Outward shift of the neighbours and maximum shift of a host atom of point defects in crystals that contain magnesium

We consider 21 point defects in crystals that contain magnesium. Their outward shift of the neighbours and maximum shift of a host atom were calculated at the SevenNet-l3i5 level with SevenNet 0.13.0 and are listed in the table.

| crystal | crystal structure | defect | mean outward shift of neighbours (Å) | max. shift of a host atom (Å) |
|---|---|---|---|---|
| Mg7Zn | P-6m2 | Zn vacancy, cell of 71 atoms | 0.03 | 0.03 |
| MgCu2 | cubic Laves | Cu vacancy, cell of 23 atoms | −0.04 | 0.05 |
| MgGa2O4 | Imma | Ga-on-Mg antisite, cell of 28 atoms | −0.05 | 0.05 |
| MgSnN2 | R3m | Mg-on-Sn antisite, cell of 28 atoms | 0.01 | 0.06 |
| KMgF3 | cubic perovskite | K vacancy, cell of 34 atoms | 0.06 | 0.07 |
| Li2MgMn3O8 | R-3m | Mn-on-Li antisite, cell of 28 atoms | 0.02 | 0.08 |
| CaMgSi | Pnma | Mg-on-Ca antisite, cell of 24 atoms | −0.04 | 0.08 |
| ScAlMgO4 | R3m | Sc-on-Mg antisite, cell of 28 atoms | 0.03 | 0.11 |
| Mg2ZnCdO4 | P4mm | Mg-on-Cd antisite, cell of 32 atoms | −0.12 | 0.15 |
| MgTe | P6_422 | Mg vacancy, cell of 23 atoms | −0.07 | 0.16 |
| MgBeO2 | P3m1 | Be-on-Mg antisite, cell of 36 atoms | −0.22 | 0.23 |
| MgZn4O5 | Cm | O vacancy (site 3 of 5), cell of 29 atoms | −0.23 | 0.23 |
| MgZn5O6 | Cm | O vacancy (site 5 of 6), cell of 35 atoms | −0.16 | 0.26 |
| MgZnAl4O8 | F-43m | O vacancy (next to 3 Al and 1 Mg), cell of 27 atoms | −0.13 | 0.33 |
| MgGaInO4 | R3m | Ga vacancy, cell of 27 atoms | 0.17 | 0.39 |
| MgCdSn2O6 | Cm | O vacancy (site 5 of 6), cell of 29 atoms | 0.00 | 0.42 |
| MgZn7O8 | P3m1 | Zn vacancy (site 4 of 7), cell of 47 atoms | 0.34 | 0.42 |
| Mg2VBO6 | R3 | B vacancy, cell of 39 atoms | 0.57 | 0.57 |
| MgZnO2 | Cm | Mg vacancy (site 1 of 3), cell of 35 atoms | 0.31 | 0.60 |
| Li4Mg2SiSn | Cmm2 | Li vacancy (site 1 of 5), cell of 31 atoms | −0.34 | 0.91 |
| MgZnSe2 | R3m | Se vacancy (next to 3 Mg and 1 Zn), cell of 27 atoms | −0.38 | 0.92 |

The data give no clear sign that the outward shift of the neighbours depends on the maximum shift of a host atom. The outward shift of the neighbours ranges from −0.38 Å for the Se vacancy in MgZnSe2 to 0.57 Å for the B vacancy in Mg2VBO6.